This table collects volume per atom and shear modulus for 11 crystals that contain gallium, all obtained from PBE calculations in VASP.

| crystal | volume per atom (Å³) | shear modulus (GPa) |
|---|---|---|
| AlGaIn2AsP3 (Pmm2) | 24.19 | 37 |
| GaIn3SbP3 (R3m) | 27.26 | 29 |
| Sc2AlGaN4 (P-1) | 10.43 | 132 |
| Ga6AsP5 (C2) | 21.29 | 49 |
| Ga4InP5 (Imm2) | 21.88 | 46 |
| Ga2In3As2P3 (Imm2) | 25.29 | 34 |
| MgAlGaSe4 (R3m) | 24.68 | 16 |
| Ga3InN4 (P3m1) | 12.81 | 84 |
| GaMoSi (P3_212) | 14.53 | 122 |
| Ga3AlAs4 (P-4m2) | 23.69 | 41 |
| Al2GaInAsP3 (Pmm2) | 22.80 | 41 |

Most crystals with a higher shear modulus show a smaller volume per atom. Compare GaIn3SbP3 and MgAlGaSe4. The shear modulus is 29 GPa for GaIn3SbP3 and 16 GPa for MgAlGaSe4, and the volume per atom is 27.26 Å³ for GaIn3SbP3 and 24.68 Å³ for MgAlGaSe4. The crystal with the higher shear modulus thus has the larger volume per atom, against the tendency. Sc2AlGaN4 has the highest shear modulus in the table, 132 GPa, and MgAlGaSe4 the lowest, 16 GPa.

PBE tends to overestimate volumes slightly. The densities are therefore slightly too low.